Point defects in crystals that contain zinc: change in volume per atom and distance to the site's neighbours

For 14 point defects in crystals that contain zinc, the table gives the change in volume per atom and distance to the site's neighbours calculated with PBEsol in VASP 6.6.1.

| crystal | crystal structure | defect | change in volume (%) | mean distance to neighbours (Å) |
|---|---|---|---|---|
| MgZnO2 | P4/mmm | Cu-doped, cell of 32 atoms | 0.2 | 2.139 |
| ZnHgSe2 | R3m | Ga-doped, −1% biaxial strain in the (0001) plane, cell of 28 atoms | -0.4 | 2.438 |
| HfZn2 | cubic Laves | W-doped, cell of 24 atoms | -2.0 | 2.968 |
| ZnNi | P4/mmm | 25% Fe | 1.5 | 2.550 |
| ZnS | P6_3mc | Sc-doped, cell of 36 atoms | 1.7 | 2.469 |
| ZnCd2Hg2Te5 | R3m | 6.67% Sb | -0.6 | 2.650 |
| MgZnSe2 | Cm | 25% N | -17.0 | 1.981 |
| Zn5CdSe3S3 | P3m1 | 5% Ga | 1.0 | 2.457 |
| ZnSb2O4 | P4_2/mbc | Sn-doped, cell of 28 atoms | -0.7 | 2.050 |
| MnZn | CsCl type | 25% Ni | -2.3 | 2.528 |
| ZnSiN2 | R3m | Ge-doped, cell of 28 atoms | 1.4 | 1.762 |
| Mg2ZnO3 | I4/mmm | 6.67% N, +0.75% biaxial strain in the (001) plane | 0.6 | 2.094 |
| Zn11Co2 | I-43m | Ga-doped, cell of 26 atoms | 0.4 | 2.712 |
| Mg2ZnCdS4 | Pm | Sb-doped, cell of 32 atoms | 2.4 | 2.708 |

There is no clear link between change in volume per atom and distance to the site's neighbours among these crystals. Of the crystals in the table, 3 contain selenium. Their mean change in volume per atom is -5.5 %, while the remaining ones average 0.2 %. With 2.4 %, Sb-doped Mg2ZnCdS4 has the largest change in volume per atom listed, while MgZnSe2 with 25% N has the smallest at -17.0 %.